## Computed effective hole mass, effective electron mass and volume per atom for a set of crystals of space group P3m1

The table below lists the effective hole mass, effective electron mass and volume per atom of 16 crystals of space group P3m1, all calculated with r2SCAN in the unnamed plane-wave code.

```
crystal,hole mass (mₑ),electron mass (mₑ),volume per atom (Å³)
AlGa2Sb2As,0.121,0.1,26.81
Zn2Cd2Te3Se,0.263,0.1,30.32
MgCd5Te4Se2,0.318,0.1,32.81
BeCd5Se3S3,0.403,0.1,25.13
Zn3CdS4,0.547,0.2,20.93
AlGaSbP,0.186,0.2,24.45
Y2GaN3,2.358,0.2,15.95
Mg3Te2Se,0.508,0.2,31.16
HfCdN2,0.391,0.2,13.64
YSc3Ga2N6,0.529,0.3,11.25
Sc4AlBN6,4.692,0.3,12.46
B3Sb2P,0.220,0.4,15.92
GeSiC2,0.536,0.4,11.11
Si4SnC5,0.600,0.4,11.41
B2PN,0.310,0.4,8.79
TiSi3C4,0.701,0.9,11.00
```

As a rule, crystals with a larger volume per atom tend to have a smaller effective electron mass, though the tendency is not strict. The tendency breaks down for Mg3Te2Se and BeCd5Se3S3: Mg3Te2Se has the larger volume per atom of the two (31.16 Å³ against 25.13 Å³), yet its effective electron mass (0.2 mₑ) is larger than that of BeCd5Se3S3 (0.1 mₑ). Averaged over the 3 crystals that contain tellurium, the volume per atom is 31.43 Å³, compared with 16.07 Å³ for the remaining ones.